# Crystals of four elements: effective electron mass, minimum direct gap and effective hole mass

The table below gives the effective electron mass, minimum direct gap and effective hole mass of 11 crystals of four elements, calculated with WC in SIESTA 5.4.2.

| crystal | electron mass (mₑ) | minimum direct gap (eV) | hole mass (mₑ) |
|---|---|---|---|
| Zn3Cd2SeS4 (R3m) | 0.14 | 1.37 | 0.322 |
| MgCd2SeS2 (I-4m2) | 0.15 | 1.42 | 0.374 |
| Mg3HgTe2S2 (P3m1) | 0.15 | 0.71 | 0.261 |
| MgZn2SeS2 (I-4m2) | 0.17 | 2.04 | 0.418 |
| MgZn2CdS4 (P3m1) | 0.17 | 1.72 | 0.517 |
| SnPbSeS (R3m) | 0.36 | 1.23 | 0.501 |
| Sr2ZrPbO6 (Fm-3m) | 0.36 | 2.34 | 1.298 |
| Sr2ZrSnO6 (Fm-3m) | 0.38 | 3.94 | 1.221 |
| ScGa2InS6 (R3) | 0.39 | 1.29 | 0.895 |
| CaMgHN (I-4m2) | 0.41 | 1.83 | 0.992 |
| LaScAl2O6 (Imm2) | 1.58 | 3.67 | 1.091 |

In most cases, going to a crystal with a larger effective hole mass also brings a larger minimum direct gap. ScGa2InS6 and MgZn2SeS2 run against this: ScGa2InS6 has the larger effective hole mass (0.895 mₑ against 0.418 mₑ), yet its minimum direct gap is smaller (1.29 eV against 2.04 eV). Of all the crystals listed, Sr2ZrSnO6 has the largest minimum direct gap (3.94 eV) and Mg3HgTe2S2 the smallest (0.71 eV).